# Comparison of minimum direct gap, effective hole mass and mean nearest-neighbour distance across crystals that contain sodium

The table below lists the minimum direct gap, effective hole mass and mean nearest-neighbour distance of 9 crystals that contain sodium, as calculated with vdW-DF-C09 in SIESTA 5.4.2.

```
crystal     structure  minimum direct gap (eV)  hole mass (mₑ)  mean nearest-neighbour distance (Å)
BaNa2SiTe4      I-42m                    1.028           0.697                               2.7889
NaGaSe2          R-3m                    0.935           0.498                               2.7266
BaNa2SiSe4      I-42m                    2.445           0.983                               2.5662
BaNa2SiS4       I-42m                    2.914           1.224                               2.4318
Na2NbBiO6          R3                    1.208           6.258                               2.0638
Na2NbSbO6         R-3                    2.369           3.323                               2.0565
NaScTi2O6      P4/mmm                    1.937           1.149                               2.0499
NaN3             R-3m                    4.185           2.048                               1.5253
NaCNO             R3m                    4.611           2.268                               1.5200
```

A tendency can be seen in the table: where the mean nearest-neighbour distance is larger, the effective hole mass is usually smaller. The trend does not hold for Na2NbBiO6 and NaN3: although Na2NbBiO6 has the larger mean nearest-neighbour distance of the two (2.0638 Å against 1.5253 Å), its effective hole mass of 6.258 mₑ is larger than the 2.048 mₑ of NaN3. The table may be divided into the 4 crystals that contain oxygen and the others. The mean effective hole mass is 3.249 mₑ in the first group and 1.090 mₑ in the second. The crystals Na2NbBiO6 and NaScTi2O6 have nearly the same mean nearest-neighbour distance (2.0638 Å and 2.0499 Å), yet their values of effective hole mass differ clearly: 6.258 mₑ against 1.149 mₑ.